Here we turn to 9 copper-doped crystals. Their change in volume per atom and distance to the site's neighbours, as calculated with r2SCAN+rVV10 in the unnamed code, are listed in the table that follows.

```json
[
  {"crystal": "Ga5Ni", "crystal structure": "I4/mcm", "defect": "Cu-doped, cell of 24 atoms", "change in volume (%)": 1.305, "mean distance to neighbours (Å)": 2.5969},
  {"crystal": "Hf3N4", "crystal structure": "I-43d", "defect": "Cu-doped, cell of 28 atoms", "change in volume (%)": 0.000, "mean distance to neighbours (Å)": 2.3516},
  {"crystal": "Ga3Pt2", "crystal structure": "P-3m1", "defect": "Cu-doped, cell of 30 atoms", "change in volume (%)": -0.525, "mean distance to neighbours (Å)": 2.6739},
  {"crystal": "GaP", "crystal structure": "zinc blende", "defect": "Cu-doped, cell of 54 atoms", "change in volume (%)": -0.582, "mean distance to neighbours (Å)": 2.2748},
  {"crystal": "SrTiO3", "crystal structure": "I4/mcm", "defect": "Cu-doped, cell of 40 atoms", "change in volume (%)": -0.683, "mean distance to neighbours (Å)": 1.9367},
  {"crystal": "Ni3Pt", "crystal structure": "Cu3Au type", "defect": "Cu-doped, cell of 32 atoms", "change in volume (%)": -1.012, "mean distance to neighbours (Å)": 2.5166},
  {"crystal": "MnNi", "crystal structure": "CsCl type", "defect": "Cu-doped, cell of 32 atoms", "change in volume (%)": -1.081, "mean distance to neighbours (Å)": 2.5248},
  {"crystal": "BaSi2", "crystal structure": "Pnma", "defect": "Cu-doped, cell of 24 atoms", "change in volume (%)": -1.085, "mean distance to neighbours (Å)": 2.4551},
  {"crystal": "Au", "crystal structure": "fcc", "defect": "Cu-doped, cell of 27 atoms", "change in volume (%)": -1.109, "mean distance to neighbours (Å)": 2.8446}
]
```

The change in volume per atom ranges from −1.109 % for Cu-doped Au up to 1.305 % for Cu-doped Ga5Ni. In this table, the distance to the site's neighbours and the change in volume per atom show no clear relation to each other. The 3 crystals that contain gallium have a mean change in volume per atom of 0.066 %, while the remaining ones average −0.828 %.